In the table, 6 crystals that contain bismuth appear with their density of states near the Fermi level and mean nearest-neighbour distance. Each value was calculated with PBE+D3(BJ) in CP2K 2026.2.

```
crystal    structure  DOS within 0.2 eV of the Fermi level (states/eV per atom)  mean nearest-neighbour distance (Å)
InBBiAs          R3m                                                      0.060                                2.302
HgBiO2        P2_1/m                                                      0.095                                2.225
AuBiH4          Cmmm                                                      0.210                                1.864
In3Bi          Fm-3m                                                      0.548                                3.327
Ba3Ca2Bi3      P-4m2                                                      0.628                                3.493
Ba2Bi         I4/mmm                                                      0.646                                3.607
```

- The density of states near the Fermi level was highest for Ba2Bi and lowest for InBBiAs, with values of 0.646 states/eV per atom and 0.060 states/eV per atom.
- The table showed a tendency for the mean nearest-neighbour distance to be larger in crystals whose density of states near the Fermi level was higher.
- This did not hold for AuBiH4 and InBBiAs. Although the density of states near the Fermi level was higher for AuBiH4 (0.210 states/eV per atom) than for InBBiAs (0.060 states/eV per atom), the mean nearest-neighbour distance of AuBiH4 (1.864 Å) was smaller than that of InBBiAs (2.302 Å).